**Crystals that contain magnesium compared by bulk modulus, density, longitudinal speed of sound and volume per atom**

Here we give calculated bulk modulus, density, longitudinal speed of sound and volume per atom for 7 crystals that contain magnesium. All values come from MACE-MPA-0 runs in MACE 0.3.16.

<table>
<tr><th>crystal</th><th>structure</th><th>bulk modulus (GPa)</th><th>density (g/cm³)</th><th>longitudinal speed of sound (km/s)</th><th>volume per atom (Å³)</th></tr>
<tr><td>Ca5MgSe6</td><td>Cm</td><td>31.4</td><td>2.80</td><td>3.74</td><td>34.6</td></tr>
<tr><td>Li2LuMg</td><td>Heusler</td><td>32.2</td><td>3.98</td><td>3.63</td><td>22.2</td></tr>
<tr><td>Mg3ZnCd2O6</td><td>Cm</td><td>98.9</td><td>4.65</td><td>5.50</td><td>13.7</td></tr>
<tr><td>MgCd</td><td>P4/mmm</td><td>36.7</td><td>5.23</td><td>3.15</td><td>21.7</td></tr>
<tr><td>MgZn3Sn2O8</td><td>R-3m</td><td>151.8</td><td>5.85</td><td>6.18</td><td>11.9</td></tr>
<tr><td>Mg4Ta2O9</td><td>P3c1</td><td>153.2</td><td>5.96</td><td>6.62</td><td>11.2</td></tr>
<tr><td>Mg2TaPt3</td><td>P4/mmm</td><td>150.4</td><td>14.06</td><td>4.18</td><td>16.0</td></tr>
</table>

On the whole, entries whose volume per atom is larger show a lower longitudinal speed of sound. Despite a volume per atom of 34.6 Å³, larger than the 21.7 Å³ of MgCd, Ca5MgSe6 has a longitudinal speed of sound of 3.74 km/s, which is higher than the 3.15 km/s of MgCd. The highest longitudinal speed of sound in the table belongs to Mg4Ta2O9 (6.62 km/s), the lowest to MgCd (3.15 km/s).